What follows is a set of 14 point defects in crystals that contain oxygen, with the gap between filled and empty levels and change in volume per atom of each worked out by calculation with r2SCAN+SOC in the unnamed code.

| crystal | crystal structure | defect | gap between filled and empty levels (eV) | change in volume (%) |
|---|---|---|---|---|
| ZnGeO3 | R3c | Si-doped, cell of 40 atoms | 2.627 | −1.420 |
| CaLi2SiO4 | I-42m | Ge-doped, cell of 32 atoms | 5.776 | 1.522 |
| Ba3SiO5 | I4/mcm | Se-doped, cell of 36 atoms | 3.972 | 5.677 |
| BaIn2O4 | P2_1/m | Pb-doped, cell of 28 atoms | 0.000 | 2.111 |
| Ga4InCu3O8 | Pmm2 | Pb-doped, cell of 32 atoms | 0.000 | 5.401 |
| LuVO4 | I4_1/a | 6.25% Se | 1.320 | 6.645 |
| In2Si2O7 | C2/m | Sb-doped, cell of 55 atoms | 2.470 | 0.668 |
| Ta2O5 | Pmmn | 12.5% V | 1.890 | −1.692 |
| GaCuO2 | Pna2_1 | 12.5% Al | 0.336 | −0.823 |
| BiVO4 | I4_1/a | As-doped, cell of 24 atoms | 2.350 | 1.791 |
| Bi2SeO2 | I4/mmm | 10% Ga | 0.852 | 0.403 |
| SnO2 | Pbcn | Br-doped, cell of 24 atoms | 0.000 | 8.435 |
| CaGe2O5 | P-1 | 5% Se | 2.802 | 5.004 |
| MgBi2O6 | P4_2/mnm | As-doped, cell of 36 atoms | 0.094 | −3.255 |

There is no obvious pattern linking the gap between filled and empty levels to the change in volume per atom in this set. A mean gap between filled and empty levels of 4.073 eV for the 3 crystals that contain silicon compares with 1.116 eV for all the others.